Here we collect 8 crystals that contain chlorine and their density, mean nearest-neighbour distance and band gap. Every value was calculated with rev-vdW-DF2, using VASP 6.6.1.

| crystal | structure | density (g/cm³) | mean nearest-neighbour distance (Å) | band gap (eV) |
|---|---|---|---|---|
| HgCl | CsCl type | 8.4 | 3.115 | 0.0 |
| NiICl | R3m | 5.1 | 2.539 | 0.0 |
| Sr2FeClO3 | P4/nmm | 4.8 | 2.257 | 0.0 |
| Ni3BrCl5 | Cm | 4.0 | 2.397 | 0.6 |
| VClO | Pmmn | 3.5 | 2.083 | 0.0 |
| NiSnCl6 | R3 | 3.4 | 2.402 | 1.3 |
| Na2CdCl2F2 | P4/mmm | 2.6 | 2.490 | 2.9 |
| TiCl2F2 | Cmmm | 2.3 | 2.064 | 1.2 |

On the whole, the density and the band gap move in opposite directions: a higher density tends to come with a smaller band gap. The trend breaks for Ni3BrCl5 and VClO. Ni3BrCl5 has a density of 4.0 g/cm³ and VClO one of 3.5 g/cm³, yet the band gap is 0.6 eV for Ni3BrCl5 and 0.0 eV for VClO, so larger for Ni3BrCl5.